### Calculated ionisation energy, electron affinity and band gap of films that contain cadmium

Each row holds one of 6 films that contain cadmium, together with its ionisation energy, electron affinity and band gap. The values come from PW91 calculations run in VASP 6.6.1. The geometries come from an earlier relaxation with PBE.

| crystal | crystal structure | film | ionisation energy (eV) | electron affinity (eV) | band gap (eV) |
|---|---|---|---|---|---|
| ZnCdTe2(11-20) | R3m | 6.8 Å | 5.325 | 3.74 | 1.582 |
| MgCdO2(110) | P4/mmm | 9.2 Å | 4.364 | 3.87 | 0.490 |
| CaCd2As2(11-20) | P-3m1 | 8.9 Å | 4.311 | 3.91 | 0.402 |
| CdS(110) | zinc blende | 8.4 Å | 6.060 | 4.39 | 1.670 |
| ZnCdO2(11-20) | R3m | 6.9 Å | 5.799 | 4.88 | 0.918 |
| CdSO4(100) | Pmn2_1 | 9.9 Å | 7.700 | 4.93 | 2.767 |

The highest ionisation energy in the table belongs to CdSO4(100), at 7.700 eV, and the lowest to CaCd2As2(11-20), at 4.311 eV. Crystals with a higher ionisation energy mostly have a larger band gap as well, though the rule does not hold for every pair. Not every pair follows this. ZnCdO2(11-20) has a higher ionisation energy than ZnCdTe2(11-20), 5.799 eV against 5.325 eV, yet its band gap is smaller: 0.918 eV against 1.582 eV.